# Crystals that contain platinum, calculated mean nearest-neighbour distance and formation energy

The table below lists the mean nearest-neighbour distance and formation energy of 10 crystals that contain platinum, calculated with PBEsol in GPAW. The column for mean atomic mass came from the formula alone, not from the calculations.

```
crystal              mean nearest-neighbour distance (Å)  mean atomic mass (u)  formation energy (eV/atom)
GaInAgPt (F-43m)                                  2.8191                121.87                     −0.0810
Cu2Pt (I4/mmm)                                    2.5175                107.39                     −0.1016
NaAgPtH4 (I-4m2)                                  1.8582                 47.14                     −0.1222
NbPt (CsCl type)                                  2.7801                143.99                     −0.2734
PtIrSiGe (P2_1/m)                                 2.4251                122.00                     −0.6192
Al4Ni3Pt (Pm)                                     2.4310                 59.89                     −0.6738
TiNbAl3PtRu4 (Amm2)                               2.5560                 82.11                     −0.6765
LaPt5 (P6/mmm)                                    2.7542                185.72                     −0.7183
RbTlPtI6 (F-43m)                                  2.9413                138.48                     −0.7687
Ba2NiPtO6 (P3m1)                                  2.0807                 62.44                     −1.6598
```

The largest mean nearest-neighbour distance in the table was found for RbTlPtI6, at 2.9413 Å. The smallest mean nearest-neighbour distance was that of NaAgPtH4, at 1.8582 Å. There was a general trend in the table for the mean nearest-neighbour distance to be larger when the mean atomic mass was higher. Comparing PtIrSiGe with TiNbAl3PtRu4 gave an exception. PtIrSiGe had a higher mean atomic mass, 122.00 u against 82.11 u, and still a mean nearest-neighbour distance that was smaller, 2.4251 Å against 2.5560 Å.